Using PBEsol in the unnamed code, the transverse speed of sound, bulk modulus, density and elastic constant C44 were calculated for 10 crystals that contain silver, and these values make up the table below.

```
crystal     structure  transverse speed of sound (km/s)  bulk modulus (GPa)  density (g/cm³)  C44 (GPa)
Al4Ni3Ag       P4/mmm                             3.180              156.43              6.4     104.94
CuAgRu           P3m1                             2.389              192.64             10.9      57.44
In2Ni3Ag       P6/mmm                             2.182              119.17              8.7      41.11
LaAgSb2        P4/nmm                             2.107               70.53              8.0      38.56
Mg2AlAgS4       I-42m                             2.550               64.57              3.0      26.81
AlCd2AgSe4      I-42m                             1.768               56.32              5.4      23.29
Ag2HgSnSe4      I-42m                             1.440               53.55              6.5      19.97
AlNi2AgTe4      I-42m                             1.359               64.78              6.1      13.84
AlAgTe2          P3m1                             1.637               57.61              6.2      10.89
AgSbS2            R3m                             1.703               65.42              5.3       8.60
```

There is a tendency in the table for a higher transverse speed of sound to go together with a higher elastic constant C44, even if not every crystal fits it. Mg2AlAgS4 does not follow this trend, however: its transverse speed of sound is higher than that of In2Ni3Ag (2.550 km/s against 2.182 km/s), yet its elastic constant C44, 26.81 GPa, is lower than the 41.11 GPa of In2Ni3Ag. Likewise, when AgSbS2 is compared with Ag2HgSnSe4, the transverse speed of sound is higher for AgSbS2 (1.703 km/s rather than 1.440 km/s), and yet its elastic constant C44 is lower (8.60 GPa rather than 19.97 GPa). The 3 crystals that contain nickel have a mean elastic constant C44 of 53.30 GPa, compared with 26.51 GPa for the rest. Of all the crystals in the table, Al4Ni3Ag has the highest elastic constant C44 at 104.94 GPa, while AgSbS2 has the lowest elastic constant C44 at 8.60 GPa.